Survey of crystals that contain nickel with respect to net spin moment per atom and Fermi velocity

The following table contains 10 crystals that contain nickel. For each, the net spin moment per atom and Fermi velocity were computed with optB88-vdW in SIESTA. The crystal structures used in these calculations had previously been relaxed with PBEsol.

```
crystal	net moment per atom (μB)	mean Fermi velocity (×10⁵ m/s)
MnFeNiPd (P4mm)	1.849	3.510
Fe2NiPt (Pmmm)	1.607	4.123
FeNi (WC type)	1.503	3.203
CoNi2 (fluorite)	1.032	1.347
CoNiPt (Imm2)	0.913	3.202
CoNiPt (P3m1)	0.906	3.291
CoNiCu (P3m1)	0.683	3.042
NiPd2Pt (Pmm2)	0.424	2.485
NiPd2Rh (Pmm2)	0.420	2.308
AlNi3 (Cu3Au type)	0.171	2.418
```

Of the crystals in the table, Fe2NiPt has the highest Fermi velocity at 4.123 ×10⁵ m/s, and CoNi2 the lowest at 1.347 ×10⁵ m/s. Crystals with a higher Fermi velocity tend to have a larger net spin moment per atom as well, although the relation is not strict. The tendency does not hold for CoNiCu and CoNi2: with 3.042 ×10⁵ m/s the Fermi velocity of CoNiCu is higher than the 1.347 ×10⁵ m/s of CoNi2, while the net spin moment per atom of CoNiCu, 0.683 μB, is smaller than that of CoNi2, 1.032 μB. Dividing the table into the 3 crystals that contain iron and the remainder gives mean Fermi velocities of 3.612 ×10⁵ m/s and 2.585 ×10⁵ m/s, respectively.